# Results for crystals of space group Pmmm that contain nitrogen: volume per atom and density

Calculated volume per atom and density for 16 crystals of space group Pmmm that contain nitrogen are given in the table. The calculations used PBEsol as implemented in VASP 6.6.1. The mean atomic mass is not a result of the calculations. It follows directly from the formula.

| crystal | volume per atom (Å³) | density (g/cm³) | mean atomic mass (u) |
|---|---|---|---|
| Ti4CN3 | 9.45 | 5.394 | 30.7 |
| Ti2NbN3 | 9.74 | 6.557 | 38.4 |
| InBi3N4 | 15.55 | 10.646 | 99.7 |
| Zr2CN | 12.30 | 7.034 | 52.1 |
| TaNb3N4 | 10.50 | 10.198 | 64.5 |
| YIn3N4 | 13.03 | 7.798 | 61.2 |
| YInB2N4 | 10.54 | 5.544 | 35.2 |
| Al3InN4 | 9.48 | 5.515 | 31.5 |
| ZrNb7N8 | 10.64 | 8.325 | 53.4 |
| Ga3InN4 | 10.27 | 7.680 | 47.5 |
| TiNb7N8 | 10.35 | 8.124 | 50.6 |
| Cd2Co3Ni3N2 | 10.93 | 9.206 | 60.6 |
| Y2InN3 | 13.80 | 6.713 | 55.8 |
| Zr5HfN6 | 11.73 | 8.478 | 59.9 |
| TiCrCN | 9.10 | 5.744 | 31.5 |
| Zr2TiNbN4 | 10.91 | 7.216 | 47.4 |

The volume per atom ranges from 9.10 Å³ for TiCrCN to 15.55 Å³ for InBi3N4. As a rule, though not without exceptions, a larger volume per atom goes together with a higher mean atomic mass in this table. An exception is Zr2CN: its volume per atom (12.30 Å³) is larger than that of TaNb3N4 (10.50 Å³), yet its mean atomic mass (52.1 u) is lower than that of TaNb3N4 (64.5 u). TaNb3N4 and YInB2N4 are practically equal in volume per atom (10.50 Å³, 10.54 Å³) yet differ clearly in mean atomic mass (64.5 u, 35.2 u).

These results say nothing about whether all the crystals can be made, and a number of them are purely hypothetical.